The mean nearest-neighbour distance and density given below for 9 crystals of four elements come from calculations with PBEsol in VASP. The mean atomic mass needs no calculation, as it follows from the formula alone. Calculations of this kind do not show whether all of these crystals can be made, and some of them exist only on paper.

| crystal | structure | mean atomic mass (u) | mean nearest-neighbour distance (Å) | density (g/cm³) |
|---|---|---|---|---|
| NaAgB2H8 | P3m1 | 13.4 | 1.37 | 2.01 |
| LiInFe4O8 | F-43m | 33.8 | 2.00 | 5.20 |
| AlAgSb4O12 | P2/m | 45.2 | 2.00 | 6.32 |
| Co3PdSi3Ge | Pm | 55.0 | 2.29 | 7.32 |
| Ta4Nb2C3N3 | P-62m | 82.3 | 2.23 | 12.47 |
| La6ZnGeC2 | P4/mmm | 99.5 | 2.75 | 6.26 |
| InAgTeSe | Cc | 107.3 | 2.65 | 5.93 |
| SnPbSeS | P3m1 | 109.2 | 2.86 | 6.76 |
| Y2MnCoPb2 | P-4m2 | 117.7 | 2.82 | 8.82 |

The mean atomic mass and the mean nearest-neighbour distance broadly rise together: a higher mean atomic mass usually comes with a larger mean nearest-neighbour distance. A counterexample is Ta4Nb2C3N3, whose mean atomic mass (82.3 u) is higher than that of Co3PdSi3Ge (55.0 u) but whose mean nearest-neighbour distance (2.23 Å) is smaller than the value for Co3PdSi3Ge (2.29 Å). Of all the crystals listed, SnPbSeS has the largest mean nearest-neighbour distance (2.86 Å) and NaAgB2H8 the smallest (1.37 Å).